**Crystals that contain rhodium: formation energy, elastic constant C11 and bulk modulus**

The table lists the formation energy, elastic constant C11 and bulk modulus of 11 crystals that contain rhodium, calculated with SevenNet-0 in SevenNet 0.13.0.

| crystal | formation energy (eV/atom) | C11 (GPa) | bulk modulus (GPa) |
|---|---|---|---|
| CoRh (P-3m1) | 0.072 | 338.33 | 216 |
| CuRh (WC type) | 0.066 | 285.68 | 196 |
| Co2RhMo (P3m1) | 0.056 | 271.26 | 181 |
| Co2Rh (P-3m1) | 0.052 | 380.80 | 254 |
| Co3Rh3WMo (P-4m2) | -0.133 | 247.55 | 224 |
| TaRhRu2 (P4/mmm) | -0.334 | 327.59 | 272 |
| Mn3Al3Rh2 (P-6m2) | -0.410 | 212.24 | 138 |
| TaRh6Mo (P-6m2) | -0.446 | 320.12 | 247 |
| Al3CoNiRh (P3m1) | -0.794 | 249.13 | 168 |
| LiScRhSb (F-43m) | -0.827 | 122.40 | 115 |
| Al3NiRhIr (P3m1) | -0.917 | 253.41 | 190 |

For most crystals, the higher the bulk modulus, the higher the elastic constant C11. Compare Co3Rh3WMo and Co2RhMo. With 224 GPa, the bulk modulus of Co3Rh3WMo is higher than the 181 GPa of Co2RhMo, yet its elastic constant C11, 247.55 GPa, is lower than 271.26 GPa. TaRhRu2 has the highest bulk modulus in the table (272 GPa), and LiScRhSb has the lowest bulk modulus (115 GPa). The 3 crystals that contain aluminium have a mean bulk modulus of 165 GPa, the others one of 213 GPa.